Computed minimum direct gaps for crystals that contain indium

Using PBEsol0 in the unnamed plane-wave code, we calculated the minimum direct gaps of 18 crystals that contain indium, and the results are listed below. The structures used here had been relaxed beforehand with a different method, r2SCAN. The mean atomic mass is not a calculated result. It follows directly from the formula.

| crystal | structure | mean atomic mass (u) | minimum direct gap (eV) |
|---|---|---|---|
| AlGa2InO6 | Cm | 38 | 4.50 |
| AlGaIn2Sb4 | Cm | 102 | 1.25 |
| Ba3In2S3O3 | Imm2 | 71 | 2.56 |
| NbInO4 | Cmmm | 45 | 4.28 |
| In2Ge2O7 | Fd-3m | 44 | 3.76 |
| YScIn2N4 | R-3m | 52 | 3.61 |
| GaInP2 | Pmn2_1 | 62 | 2.41 |
| GaInN2 | Pmn2_1 | 53 | 2.03 |
| InPO4 | Cmmm | 35 | 3.68 |
| YSc2In2N5 | Imm2 | 48 | 2.69 |
| GaInBN3 | P3m1 | 40 | 2.68 |
| InAsO4 | Cmmm | 42 | 2.59 |
| GaInSb2 | Pmn2_1 | 107 | 0.94 |
| VInO4 | Cmmm | 38 | 2.73 |
| Ba3In2Te3O3 | Imm2 | 97 | 0.79 |
| GaInAs2 | Pmn2_1 | 84 | 1.21 |
| TaInO4 | Cmmm | 60 | 4.82 |
| Ba3In2Se3O3 | Imm2 | 84 | 1.81 |

In most cases, the crystals with a larger minimum direct gap show a lower mean atomic mass. Exceptions exist. For TaInO4, the minimum direct gap is 4.82 eV and the mean atomic mass 60 u, for GaInBN3 they are 2.68 eV and 40 u, so the minimum direct gap of TaInO4 is larger while its mean atomic mass is higher. Despite nearly matching minimum direct gap (2.56 eV for Ba3In2S3O3, 2.59 eV for InAsO4), the two differ clearly in mean atomic mass, with 71 u and 42 u. On average, the minimum direct gap is 1.72 eV for the 3 crystals that contain barium, and 2.88 eV for the others. With one element replaced by its heavier group neighbour at each step, the minimum direct gap follows no single trend: GaInN2 2.03 eV, GaInP2 2.41 eV, GaInAs2 1.21 eV, GaInSb2 0.94 eV.